Table of band gaps for crystals of space group Imm2 that contain oxygen

We calculated the band gaps of 8 crystals of space group Imm2 that contain oxygen with revTPSS, using VASP, and collected the results in this table. All geometries were relaxed with PBEsol first, and the values here were calculated on those. The mean atomic mass column comes straight from the chemical formula, not from the calculations.

```
crystal       mean atomic mass (u)  band gap (eV)
Nb2Sn2Pb4O13                  69.5            1.5
BaSrRu2O6                     52.3            0.0
BaSrCuO3                      56.1            0.0
BaSrCdO3                      64.2            0.7
MgZn2O3                       33.8            1.4
Ti2SO                         35.9            0.0
SrRu2PbO6                     59.3            0.0
CaHfAl2O6                     36.9            4.3
```

There is no clear connection between the band gap and the mean atomic mass for these crystals. The mean band gap is 0.2 eV across the 4 crystals that contain strontium, compared with 1.8 eV across the others.